Using UPET and PET-OMat-S, the maximum shift of a host atom and outward shift of the neighbours were calculated for 11 point defects in crystals that contain ruthenium. The results are tabulated below.

| crystal | crystal structure | defect | max. shift of a host atom (Å) | mean outward shift of neighbours (Å) |
|---|---|---|---|---|
| Pt2Ru | Immm | Pt-on-Ru antisite, cell of 27 atoms | 0.08 | 0.03 |
| Ti2TaNbRu4 | P4/mmm | Nb vacancy, cell of 31 atoms | 0.08 | -0.01 |
| BaRu2P2 | I4/mmm | Ru vacancy, cell of 24 atoms | 0.10 | -0.08 |
| Co7RuSi8 | R3 | Co vacancy (site 2 of 3), cell of 31 atoms | 0.11 | -0.04 |
| Al4CuRu | I422 | Ru-on-Cu antisite, cell of 24 atoms | 0.12 | -0.01 |
| NbAlRu2 | P4/mmm | Ru-on-Nb antisite, cell of 32 atoms | 0.13 | 0.03 |
| Al4NiRhRu2 | R-3m | Al-on-Ru antisite, cell of 32 atoms | 0.16 | 0.02 |
| RuP4 | P-1 | P vacancy (site 1 of 6), cell of 29 atoms | 0.19 | 0.01 |
| TiNbRu2O8 | Cmm2 | Nb-on-Ru antisite (site 1 of 2), cell of 24 atoms | 0.21 | 0.03 |
| RuSb2 | Pnnm | Ru-on-Sb antisite, cell of 24 atoms | 0.26 | -0.16 |
| Al3NiRu | I4mm | Al vacancy (next to 2 Al, 4 Ni and 4 Ru), cell of 24 atoms | 0.32 | 0.00 |

The maximum shifts of a host atom and outward shifts of the neighbours listed here do not follow each other in any evident way.